We calculated band gaps for 8 crystals that contain lutetium. The runs used revPBE in GPAW 26.7.0. Results are in the table. The input structures had already been relaxed using PBE. Unlike the other columns, mean atomic mass is not a calculated value. It is set by the formula.

| crystal | band gap (eV) | mean atomic mass (u) |
|---|---|---|
| Sr2LuIn (Heusler) | 0.00 | 116.3 |
| LuTiTeO6 (P312) | 0.00 | 49.6 |
| LuTiSO6 (P312) | 0.00 | 39.0 |
| LaLuTa2S8 (Cm) | 0.50 | 77.7 |
| Lu2Se2S (P-6m2) | 1.07 | 108.0 |
| LaLu2ScO6 (P3m1) | 3.55 | 63.0 |
| Lu2O3 (P-3m1) | 3.96 | 79.6 |
| LaLuO3 (P3m1) | 4.18 | 72.4 |

No clear link between the mean atomic mass and the band gap appears in these results. For crystals that contain sulfur (3 of them), the average band gap is 0.52 eV. For the others it is 2.34 eV. revPBE usually gives band gaps below the measured values.